# Computed band gaps of selected crystals of two elements

The table lists the band gaps of 9 crystals of two elements, calculated with GLLB-SC in GPAW 26.7.0. Geometries were taken from a prior relaxation with PBE. The column for mean atomic mass is derived from the formula and does not depend on the calculations.

| crystal | structure | band gap (eV) | mean atomic mass (u) |
|---|---|---|---|
| ZrO2 | I4_1/amd | 7.1 | 41.07 |
| BaI2 | Pnma | 6.1 | 130.38 |
| GeS2 | I-42d | 4.2 | 45.58 |
| Ba2S3 | I4_1md | 3.3 | 74.17 |
| Si9C | I-4 | 1.4 | 26.48 |
| Si5Ge | P3m1 | 1.0 | 35.51 |
| TeSe | C2 | 0.8 | 103.29 |
| HfSe2 | P4_2/nmc | 0.8 | 112.14 |
| SnSe2 | P6_222 | 0.7 | 92.22 |

The mean atomic mass shows no systematic dependence on the band gap among these crystals. ZrO2 has the largest band gap in the table (7.1 eV), and SnSe2 the smallest band gap (0.7 eV).